**Computed maximum atomic spin moment and degree of spin polarisation near the Fermi level for crystals that contain manganese**

The table below holds the maximum atomic spin moment and degree of spin polarisation near the Fermi level of 20 crystals that contain manganese, obtained from PBEsol calculations performed in SIESTA 5.4.2.

| crystal | structure | max. spin moment of an atom (μB) | degree of spin polarisation (%) |
|---|---|---|---|
| Mn3In2Re3C2 | P4mm | 2.4 | 5.3 |
| LaMnPS | P4/nmm | 1.8 | 6.4 |
| MnGa2Pt4Re | R-3m | 3.6 | 6.6 |
| MnAlSn | P4/nmm | 2.1 | 7.3 |
| MnIn2FeO6 | P-6m2 | 4.0 | 8.8 |
| Mn2GaB | Pmn2_1 | 2.1 | 13.0 |
| MnNiGe | P6_3/mmc | 2.6 | 15.3 |
| Mn3Ge2Sn | P6/mmm | 2.0 | 19.4 |
| Mn2FePt3 | Pmmm | 3.7 | 21.6 |
| MnNi5 | Cmmm | 3.1 | 23.8 |
| SrMnCuAs2 | I-4m2 | 3.6 | 24.6 |
| MnMoS3 | P2_1/m | 1.9 | 25.5 |
| MnFe2Ni2Pt3 | Cmmm | 3.2 | 37.6 |
| MnFe | CsCl type | 1.8 | 45.3 |
| Mn2Fe2Ni3Pd | P4mm | 3.6 | 45.6 |
| Mn3FeNi4 | P4/mmm | 3.5 | 48.8 |
| Mn3Zn4Cu | Cmmm | 2.8 | 51.8 |
| Mn4Co3Ni | P4/mmm | 3.1 | 61.2 |
| Mn3Zn2Au | Cmmm | 3.3 | 63.5 |
| Mn4Co3Pd | P4/mmm | 3.4 | 73.2 |

The degree of spin polarisation near the Fermi level of MnFe, 45.3 %, is close to that of Mn2Fe2Ni3Pd, 45.6 %. Their maximum atomic spin moments, 1.8 μB and 3.6 μB, are not. Across these crystals, the maximum atomic spin moment does not follow the degree of spin polarisation near the Fermi level in any evident way. A mean maximum atomic spin moment of 3.5 μB is found for the 3 crystals that contain platinum, against 2.8 μB for all others.